Here we give the density and volume per atom for 9 crystals of three elements. These are calculated values, obtained with LDA in CP2K 2026.2. Keep in mind that the mean atomic mass is taken from the formula and is not an output of the calculations.

```
crystal            density (g/cm³)  volume per atom (Å³)  mean atomic mass (u)
CaH2O2 (P-3m1)               2.470                  10.0                 14.82
Ga3BAs4 (P3m1)               5.416                  19.9                 64.96
Ga3SbAs2 (I-4m2)             5.541                  24.0                 80.13
Bi2Se2S (R-3m)               7.677                  26.3                121.59
AlB2N3 (P6_3/mcm)            2.356                  10.6                 15.10
VGaGe2 (R3m)                 6.937                  15.9                 66.48
Cd3PbS4 (Pm-3m)              6.742                  20.7                 84.08
Hg4Se3S (P-43m)              8.155                  27.3                133.92
MgZnO2 (P3m1)                4.343                  11.6                 30.42
```

On the whole, the higher the mean atomic mass, the larger the volume per atom. Compare VGaGe2 and Ga3BAs4. The mean atomic mass of VGaGe2 (66.48 u) is higher than that of Ga3BAs4 (64.96 u), but the volume per atom of VGaGe2 (15.9 Å³) is smaller than that of Ga3BAs4 (19.9 Å³). Among the crystals that contain sulfur, 3 in number, the mean volume per atom is 24.8 Å³, against 15.3 Å³ among the others. Of all the crystals in the table, Hg4Se3S has the largest volume per atom (27.3 Å³) and CaH2O2 has the smallest volume per atom (10.0 Å³).

As is usual for LDA, the calculated volumes tend to be slightly too small, and the densities correspondingly slightly too high.